## Data set: elastic constant C13 and Poisson's ratio of crystals of space group I4/mmm that contain nitrogen

For 9 crystals of space group I4/mmm that contain nitrogen, we report the elastic constant C13 and Poisson's ratio as obtained from calculations with PET-OMat-S, run in UPET 0.3.1.

```
crystal   C13 (GPa)  Poisson's ratio
TaW2N3          174             0.37
ZrMo2CN2        124             0.33
TiNb2N3         149             0.33
Hf2RuN3         121             0.30
Ti2NbCN2        138             0.26
YIn4N5          115             0.25
Hf4CN3          115             0.24
Sc2InN3         117             0.23
Sc5In2N7        113             0.22
```

The Poisson's ratios and elastic constants C13 in the table broadly rise together, so that a crystal with a higher Poisson's ratio usually also has a higher elastic constant C13. Set against Sc2InN3, YIn4N5 breaks the pattern: with 0.25 its Poisson's ratio is higher than the 0.23 of Sc2InN3, but with 115 GPa its elastic constant C13 is lower than the 117 GPa of Sc2InN3. The Poisson's ratio ranges from 0.22 for Sc5In2N7 up to 0.37 for TaW2N3. Averaged over the 3 crystals that contain indium, the Poisson's ratio is 0.23. For the remaining crystals the mean is 0.30.